Electron affinity, ionisation energy and minimum direct gap of films that contain aluminium from calculation

Calculations with GPAW 26.7.0 at the r2SCAN level yielded the electron affinity, ionisation energy and minimum direct gap reported below for 7 films that contain aluminium. Structural relaxation preceded these calculations and was done with PBE.

| crystal | crystal structure | film | electron affinity (eV) | ionisation energy (eV) | minimum direct gap (eV) |
|---|---|---|---|---|---|
| Al5As2P3(100) | Imm2 | 5.9 Å | 5.09 | 5.7 | 0.8 |
| Al2Ga2InAs5(010) | Cm | 6.2 Å | 4.74 | 5.4 | 1.1 |
| AlGaInAs3(010) | Imm2 | 10.4 Å | 4.15 | 5.2 | 1.3 |
| GaAlP2(11-20) | R3m | 7.8 Å | 4.20 | 5.9 | 2.0 |
| GaAlAs2(11-20) | R3m | 4.1 Å | 3.65 | 5.7 | 2.2 |
| AlGa2As2P(11-20) | P3m1 | 4.0 Å | 3.62 | 5.8 | 2.2 |
| AlP(11-20) | wurtzite | 7.8 Å | 3.88 | 6.1 | 2.3 |

- The minimum direct gap ranges from 0.8 eV for Al5As2P3(100) to 2.3 eV for AlP(11-20).
- A smaller minimum direct gap is mostly found in crystals whose electron affinity is larger.
- Not all pairs follow the trend. For AlP(11-20), the electron affinity is larger than for AlGa2As2P(11-20) (3.88 eV against 3.62 eV), while the minimum direct gap of AlP(11-20) (2.3 eV) is larger than that of AlGa2As2P(11-20) (2.2 eV).